### Computed electron affinity and minimum direct gap for films with (010) faces that contain nitrogen

Below are the electron affinity and minimum direct gap for 9 films with (010) faces that contain nitrogen. I computed every value with PBE in CP2K. Geometries: relaxed earlier with PBEsol, then kept fixed for these calculations.

```
crystal                crystal structure                    film  electron affinity (eV)  minimum direct gap (eV)
Ge2N2O(010)                           Cc                  10.8 Å                    4.80                      1.9
Sc5Al5In10Sb4N16(010)                  –  8 Å, Sb at the surface                    4.40                      0.9
SrTaNO2(010)                      Pmc2_1                  17.2 Å                    3.98                      1.6
YScIn2N4(010)                         Cm                   6.6 Å                    3.74                      0.3
Al3Ga2P4N(010)                        Cm                   3.7 Å                    3.68                      2.4
TiSiN2O(010)                          Cc                  11.6 Å                    3.40                      1.8
AlBN2(010)                        Pmc2_1                  20.1 Å                    3.24                      2.1
AlGaB2N4(010)                         Cm                   7.1 Å                    3.17                      2.1
Lu3InN4(010)                        C2/m                   8.3 Å                    3.06                      0.3
```

The electron affinity of Ge2N2O(010), 4.80 eV, is the largest electron affinity here, while that of Lu3InN4(010), 3.06 eV, is the smallest electron affinity. I checked whether the minimum direct gap tracks the electron affinity, and in this set it does not in any clear way. Taking only the 3 crystals that contain oxygen, I get a mean electron affinity of 4.06 eV. The others give 3.55 eV. Similar electron affinity, different minimum direct gap: YScIn2N4(010) has 3.74 eV and 0.3 eV, Al3Ga2P4N(010) has 3.68 eV and 2.4 eV.